Consider 15 point defects in crystals that contain aluminium. For each of them, defect formation energy and density of states near the Fermi level were calculated with LDA, using CP2K, and the results are collected in the table.

| crystal | crystal structure | defect | defect formation energy (eV) | DOS within 0.4 eV of the Fermi level (states/eV per atom) |
|---|---|---|---|---|
| Zr6Al2Fe | P-62m | Al-on-Zr antisite (14-fold site), cell of 27 atoms | -0.31 | 1.0 |
| AlCo2Pb2 | P-3m1 | Co vacancy, cell of 29 atoms | -0.18 | 0.9 |
| CaAl2 | cubic Laves | Al vacancy, cell of 23 atoms | 1.51 | 0.5 |
| Al3Co | P4/mmm | Al vacancy (13-fold site), cell of 31 atoms | 1.75 | 0.5 |
| Al3Ga2 | Immm | Al-on-Ga antisite, cell of 35 atoms | 0.02 | 0.4 |
| TiAl4Cu | I-4m2 | Ti vacancy, cell of 23 atoms | 1.76 | 0.4 |
| MgAl2 | P-3m1 | Mg vacancy, cell of 26 atoms | 0.82 | 0.4 |
| Al | fcc | O interstitial, cell of 28 atoms | -3.98 | 0.4 |
| Ti4AlGeC2 | P-6m2 | Al-on-Ge antisite, −1.2% biaxial strain in the (0001) plane, cell of 32 atoms | 0.48 | 0.4 |
| ScAl3 | Cu3Au type | Sc vacancy, cell of 31 atoms | 2.68 | 0.3 |
| AlAg | R-3m | Ag interstitial, cell of 33 atoms | 2.47 | 0.3 |
| Al2Cu | antifluorite | C interstitial, cell of 25 atoms | 3.06 | 0.3 |
| NaAlSi | P4/nmm | Al-on-Na antisite, cell of 24 atoms | 1.34 | 0.2 |
| Al2InPN2 | P3m1 | N vacancy (next to 3 Al and 1 In), cell of 23 atoms | 3.48 | 0.2 |
| Al3Ga3PN5 | P3m1 | N vacancy (site 5 of 5), cell of 35 atoms | 3.86 | 0.2 |

As a rule, though not without exceptions, a higher density of states near the Fermi level goes with a lower defect formation energy in this table. Against the tendency, the Al vacancy in CaAl2 combines a higher density of states near the Fermi level than the Al-on-Ga antisite in Al3Ga2 (0.5 states/eV per atom against 0.4 states/eV per atom) with a defect formation energy that is higher (1.51 eV against 0.02 eV). Of all entries, the N vacancy in Al3Ga3PN5 shows the highest defect formation energy (3.86 eV), while the O interstitial in Al shows the lowest (-3.98 eV).

Here the defects carry no charge, and the energies assume atoms are exchanged with the pure elements.